## Values of surface energy and density of states near the Fermi level in films with (010) faces

Using VASP and PBE, we obtained the surface energy and density of states near the Fermi level of 12 films with (010) faces, listed in the table that follows.

| crystal | crystal structure | film | surface energy (J/m²) | DOS within 0.2 eV of the Fermi level (states/eV per atom) |
|---|---|---|---|---|
| TiTa4WC6(010) | C2/m | 14.1 Å | 3.26 | 0.40 |
| Al6CoIr5(010) | Cmmm | 19.1 Å | 1.77 | 0.28 |
| ScCoSi(010) | Pnma | 8.0 Å | 2.07 | 0.86 |
| Ni3PdSi4(010) | P2_1/m | 3.4 Å | 1.57 | 0.62 |
| WMo(010) | Cmmm | 6.8 Å | 3.09 | 0.90 |
| Ag3O4(010) | P2_1/c | 4.6 Å | 0.91 | 1.01 |
| Nb2CS(010) | Imm2 | 6.4 Å | 1.73 | 0.39 |
| Nb2W3(010) | Fmmm | 9.1 Å | 2.79 | 0.80 |
| VNi2(010) | Immm | 7.1 Å | 2.81 | 1.34 |
| ZrTiGe2(010) | Amm2 | 3.9 Å | 1.60 | 1.26 |
| TiSi2(010) | Fddd | 4.1 Å | 1.90 | 0.77 |
| ScGe(010) | Cmcm | 15.2 Å | 0.99 | 0.55 |

- We find no clear relation between the surface energy and the density of states near the Fermi level in this table.
- For Nb2W3(010) and VNi2(010) the surface energy is nearly the same, 2.79 J/m² and 2.81 J/m², whereas the density of states near the Fermi level differs clearly: 0.80 states/eV per atom for Nb2W3(010) and 1.34 states/eV per atom for VNi2(010).
- VNi2(010) has the highest density of states near the Fermi level in the table, at 1.34 states/eV per atom, and Al6CoIr5(010) has the lowest density of states near the Fermi level, at 0.28 states/eV per atom.